# Mean nearest-neighbour distance and maximum zone-centre phonon frequency without LO shift for a set of crystals of space group P4/mmm that contain chlorine

This data set holds 12 crystals of space group P4/mmm that contain chlorine with their mean nearest-neighbour distance and maximum zone-centre phonon frequency without LO shift, all calculated with PBEsol using GPAW.

```
crystal,mean nearest-neighbour distance (Å),"max. phonon at Γ, no LO shift (cm⁻¹)"
Na4BN2Cl,2.0649,1632
Cu4BN2Cl,1.8665,1360
K2PtCl4,2.5577,333
Rb2PdCl4,2.5938,330
Li2BrCl,2.6273,288
Cs2LiBiCl6,2.8071,255
NaLiCl2,2.6827,248
CuAgCl2,2.6323,231
LiAuCl2,2.8099,222
LiInCl2,2.9488,218
NaTlCl2,3.0831,186
Cs2BrCl,3.6071,122
```

Na4BN2Cl came out with the highest maximum zone-centre phonon frequency without LO shift (1632 cm⁻¹), while Cs2BrCl had the lowest (122 cm⁻¹). Where the maximum zone-centre phonon frequency without LO shift was higher, the mean nearest-neighbour distance was mostly smaller. Cs2LiBiCl6 and CuAgCl2 did not fit this. The maximum zone-centre phonon frequency without LO shift of Cs2LiBiCl6 was higher (255 cm⁻¹ against 231 cm⁻¹), but its mean nearest-neighbour distance, 2.8071 Å, was larger than the 2.6323 Å of CuAgCl2.